# Calculated mean nearest-neighbour distance and density of crystals that contain tungsten

Calculated values (PET-OMat-S+D3(BJ), UPET) of the mean nearest-neighbour distance and density are listed for 12 crystals that contain tungsten.

```
crystal	structure	mean nearest-neighbour distance (Å)	density (g/cm³)
WS3	P4/nmm	2.22	4.20
HfWO5	I4mm	1.89	5.35
Sr2ZnWO6	Fm-3m	2.13	6.72
WMoSeS3	Pm	2.42	6.94
ZrAg2WS4	P3m1	2.47	6.95
W2Mo2Se3S5	Pm	2.43	7.16
WMoTe2S2	P3m1	2.52	8.12
W3TeS5	Cm	2.44	8.15
W2SeS3	Cm	2.43	8.25
W4Se3S5	P1	2.44	8.46
W2TeSe3	Pmn2_1	2.57	9.53
WTeSe	P-6m2	2.63	9.77
```

In most cases, the crystal with the higher density also has the larger mean nearest-neighbour distance. An exception: the density of W2SeS3 is higher than that of ZrAg2WS4 (8.25 g/cm³ against 6.95 g/cm³), but its mean nearest-neighbour distance is smaller (2.43 Å against 2.47 Å).